Notes on effective hole mass, minimum direct gap and effective electron mass of crystals that contain antimony

This table holds the effective hole mass, minimum direct gap and effective electron mass of 9 crystals that contain antimony, calculated with PBEsol in ABINIT. The mean atomic mass needs no calculation beyond the formula itself.

| crystal | hole mass (mₑ) | minimum direct gap (eV) | mean atomic mass (u) | electron mass (mₑ) |
|---|---|---|---|---|
| NbSbO4 (Cmmm) | 0.99 | 0.426 | 46.4 | 0.25 |
| Al3GaSb4 (P3m1) | 0.14 | 0.434 | 79.7 | 0.07 |
| InAlSb2 (P-4m2) | 0.08 | 0.479 | 96.3 | 0.04 |
| Al5GaSb6 (P3m1) | 0.15 | 0.493 | 77.9 | 0.08 |
| Al2SbAs (P-4m2) | 0.18 | 0.617 | 62.7 | 0.12 |
| Ga5SbP4 (I-4m2) | 0.17 | 0.682 | 59.4 | 0.13 |
| LiSbS2 (P3m1) | 0.12 | 0.750 | 48.2 | 0.85 |
| GaBSbP (P3m1) | 0.23 | 0.827 | 58.3 | 0.32 |
| Mg3SbH3 (Pm-3m) | 0.56 | 1.556 | 28.2 | 0.23 |

As a rule in this table, a higher mean atomic mass goes together with a smaller effective hole mass. Al2SbAs and LiSbS2 go against this. Al2SbAs has the higher mean atomic mass of the two, 62.7 u compared with 48.2 u, but its effective hole mass, 0.18 mₑ, is larger than the 0.12 mₑ of LiSbS2.